Crystals of space group R-3m: calculated density and density of states at the Fermi level

The table lists the density and density of states at the Fermi level of 8 crystals of space group R-3m. We calculate all values with LDA in CP2K.

```
crystal  density (g/cm³)  DOS at the Fermi level (states/eV per atom)
Hg6As3P            9.712                                         0.51
Ga3Sn5             7.166                                         0.42
In2SbP             6.788                                         0.50
Ga2SbP             6.253                                         0.42
Zn6As3P            5.706                                         0.20
NaVSe2             4.898                                         1.49
Al2SbP             4.532                                         0.36
CaGa2              4.319                                         0.59
```

We find no clear trend linking the density to the density of states at the Fermi level across these crystals. NaVSe2 has the highest density of states at the Fermi level in the table (1.49 states/eV per atom), and Zn6As3P has the lowest density of states at the Fermi level (0.20 states/eV per atom). We split the table into the 5 crystals that contain phosphorus and the others. Their mean density of states at the Fermi level is 0.40 states/eV per atom and 0.83 states/eV per atom, respectively.